Crystals of space group I4_1/amd: band gaps

For this exercise we computed the band gaps of 7 crystals of space group I4_1/amd with WC, using FLEUR MaX-R8.1, and collected the results in the following table. All calculations start from structures that were relaxed with PBEsol in a previous step. Unlike the other columns, the mean atomic mass was not calculated but simply follows from the formula of each crystal.

| crystal | mean atomic mass (u) | band gap (eV) |
|---|---|---|
| SiO2 | 20.0 | 6.066 |
| Mg2NF | 20.4 | 2.215 |
| GeO2 | 34.9 | 2.339 |
| SnO2 | 50.2 | 1.522 |
| LiSbSe2 | 71.7 | 0.000 |
| Ge | 72.6 | 0.000 |
| AlPt | 111.0 | 0.000 |

Consider the series SiO2 6.066 eV, GeO2 2.339 eV, SnO2 1.522 eV, in which a single element is replaced by the next one down its group. The band gap drops at each step. Crystals with a larger band gap tend to have a lower mean atomic mass. You can see an exception in GeO2 and Mg2NF: GeO2 has the larger band gap of the two, 2.339 eV compared with 2.215 eV, and still its mean atomic mass (34.9 u) is higher than that of Mg2NF (20.4 u). Grouping the crystals gives the following means for the band gap: 3.309 eV for the 3 that contain oxygen, and 0.554 eV for the remainder.